Take 10 crystals of space group Cmm2. Their mean nearest-neighbour distance and density were worked out with PET-OMat-S in UPET, and that is what the table shows. The mean atomic mass isn't a result of the calculations. It follows directly from the formula.

```
crystal	mean nearest-neighbour distance (Å)	mean atomic mass (u)	density (g/cm³)
Si7Ge	2.366	34	2.5
Li3TaTe2Se2	2.545	77	3.8
Mg3CdSe2S2	2.523	51	3.3
Nb2WMo3	2.738	110	10.9
Si5GeC2	2.081	30	3.2
ZrSnSe2S2	2.574	72	4.7
TiTaNbMo3	2.728	102	10.2
Hf2GeSnO8	2.000	56	7.8
Mn3Fe5	2.432	56	8.2
ZnCd3Te2Se2	2.639	102	5.4
```

Looking across the table, a larger mean nearest-neighbour distance tends to come with a higher mean atomic mass. The tendency does not hold for every pair. Si7Ge has the larger mean nearest-neighbour distance (2.366 Å against 2.000 Å for Hf2GeSnO8), yet its mean atomic mass of 34 u is lower than that of Hf2GeSnO8, at 56 u. Nb2WMo3 comes out with the largest mean nearest-neighbour distance in the table, 2.738 Å, while Hf2GeSnO8 has the smallest, 2.000 Å.